Using VASP, the elastic constant C12 and minimum optical phonon frequency of the 12 crystals of two elements collected in this table were computed with PBEsol.

| crystal | structure | C12 (GPa) | min. optical phonon at Γ (cm⁻¹) |
|---|---|---|---|
| Nb2Ru | I4/mmm | 246.14 | 148 |
| Pd5Mo | P-62m | 184.87 | 111 |
| ZrNi3 | Cu3Au type | 148.00 | 158 |
| Cr3Ge | Pm-3n | 143.45 | 161 |
| HgPd | P4/mmm | 113.32 | 126 |
| MgO | wurtzite | 104.23 | 192 |
| CoNi | P4/mmm | 95.45 | 203 |
| PtTe2 | CdI2 type | 55.17 | 106 |
| LaH2 | fluorite | 54.11 | 840 |
| Mg3Ni | Cu3Au type | 52.45 | 126 |
| B2S3 | P3_121 | 20.23 | 60 |
| Li2Se | antifluorite | 18.86 | 288 |

For these entries, knowing the elastic constant C12 does not allow the minimum optical phonon frequency to be judged in any clear way.